Crystals that contain aluminium, calculated band gaps

This table holds calculated band gaps for 16 crystals that contain aluminium. The method was PBEsol+D3(BJ), and the program was GPAW 26.7.0. Relaxation of the structures preceded these runs and used PBE. Mean atomic mass is a property of the formula, not an output of the calculations.

```
crystal,structure,band gap (eV),mean atomic mass (u)
GaAlN2,Cm,2.8,31
Zn2Al2GaInO8,Cm,1.7,36
Al4Sb2AsP,Pm,0.6,57
AlGa2In2Sb2As3,Cm,0.0,86
AlCu3,Pmmn,0.0,54
AlGa2In2SbAs4,Cm,0.0,82
Al2Cu,I4/mcm,0.0,39
AlGaBiSb,I2_12_12_1,0.0,107
Al2PN,R3m,0.0,25
AlGa5P6,Cm,1.5,47
AlCuSe2,I-42d,0.8,62
Al7InN8,Pm,2.5,26
Al2Ga2Sb3As,Fmm2,0.3,79
AlN,zinc blende,3.2,20
NaAlSi2O6,C2/c,5.2,20
AlH3,R-3c,2.0,8
```

A higher mean atomic mass usually goes with a smaller band gap in this table. Compare AlCuSe2 and Al2PN. AlCuSe2 has the higher mean atomic mass, 62 u against 25 u. Its band gap, 0.8 eV, is still larger than the 0.0 eV of Al2PN.